The table gives net spin moment per atom and formation energy of 12 crystals of space group Cmmm. These are calculated values, obtained with PBE in GPAW. The mean atomic mass is not a calculated result. It follows from the formula.

| crystal | net moment per atom (μB) | mean atomic mass (u) | formation energy (eV/atom) |
|---|---|---|---|
| MnGe3Te4 | 0.625 | 97.90 | -0.0641 |
| Fe5Pt2Ru | 1.665 | 96.31 | -0.0145 |
| TaCrSe4 | 0.467 | 91.47 | -0.4974 |
| Ni9PdPt2 | 0.626 | 85.40 | -0.0323 |
| FeNi9Pt2 | 0.808 | 81.19 | -0.0671 |
| V2Se5 | 0.135 | 70.96 | -0.2885 |
| CdFe4PbB4 | 0.447 | 58.62 | 0.0144 |
| FeSbS4 | 0.000 | 50.97 | -0.0420 |
| ZnFe2B2 | 0.424 | 39.74 | -0.2322 |
| V2S5 | 0.121 | 37.45 | -0.4065 |
| ZrFeH2 | 0.000 | 37.27 | -0.2554 |
| Mn2AlB2 | 0.150 | 31.70 | -0.4570 |

- Crystals with a larger net spin moment per atom mostly have a higher mean atomic mass as well.
- Mn2AlB2 and FeSbS4 do not fit. With 0.150 μB against 0.000 μB, Mn2AlB2 has the larger net spin moment per atom. Its mean atomic mass, 31.70 u, is nonetheless lower than that of FeSbS4, 50.97 u.
- Grouped by whether they contain platinum: mean net spin moment per atom is 1.033 μB for the 3 that do and 0.263 μB for those that do not.